**Calculated volume per atom, minimum optical phonon frequency and band gap of crystals that contain tellurium**

Calculations with LDA in VASP were made for 6 crystals that contain tellurium, and the volume per atom, minimum optical phonon frequency and band gap obtained from them are listed below.

| crystal | volume per atom (Å³) | min. optical phonon at Γ (cm⁻¹) | band gap (eV) |
|---|---|---|---|
| Mg3SiTe (Pmmm) | 25.8 | -152 | 0.000 |
| SnPbTeS (Pmm2) | 29.1 | -33 | 0.000 |
| AlAgTe2 (I-42d) | 29.1 | 35 | 1.103 |
| Rb2PdTe2 (Immm) | 32.7 | 43 | 0.517 |
| Mg4TeSe2S (Amm2) | 26.1 | 45 | 1.629 |
| Ga2CdTe4 (I-4) | 30.4 | 51 | 1.000 |

As a tendency, the band gap increased along with the minimum optical phonon frequency across the table. One exception was Rb2PdTe2: its minimum optical phonon frequency was higher than that of AlAgTe2 (43 cm⁻¹ against 35 cm⁻¹), yet its band gap, 0.517 eV, was smaller than the 1.103 eV of AlAgTe2. With LDA, calculated band gaps usually came out smaller than measured values. It is common for LDA to underestimate volumes slightly, so the densities obtained were expected to be slightly high. In the table of phonon frequencies, a negative entry stood for an imaginary frequency, and such a frequency showed that the structure was not stable in this form.